### Calculated volume per atom and band gap for crystals that contain magnesium

This table holds calculated volume per atom and band gap for 9 crystals that contain magnesium. The method was revPBE+D3(BJ), and the program was CP2K. Measured band gaps are usually larger than those calculated with revPBE+D3(BJ).

| crystal | structure | volume per atom (Å³) | band gap (eV) |
|---|---|---|---|
| MgF2 | rutile | 11.54 | 6.8 |
| MgO2 | R-3m | 10.34 | 2.5 |
| Mg3ZnO4 | Pm-3m | 9.56 | 2.3 |
| MgS2 | R-3m | 20.05 | 1.0 |
| MgCdS2 | P4/mmm | 18.60 | 0.3 |
| La2MgBiO6 | R-3 | 14.43 | 0.0 |
| MgTe2 | R-3m | 31.80 | 0.0 |
| MgSnS2 | P4/mmm | 20.76 | 0.0 |
| MgHgS2 | P4/mmm | 19.12 | 0.0 |

The band gap averages 0.3 eV among the 4 crystals that contain sulfur and 2.3 eV among the rest. Band gap and volume per atom tend to move in opposite directions in this table. The tendency fails for MgS2 and La2MgBiO6: band gap 1.0 eV against 0.0 eV, volume per atom 20.05 Å³ against 14.43 Å³. The crystal with the larger band gap, MgS2, has the larger volume per atom.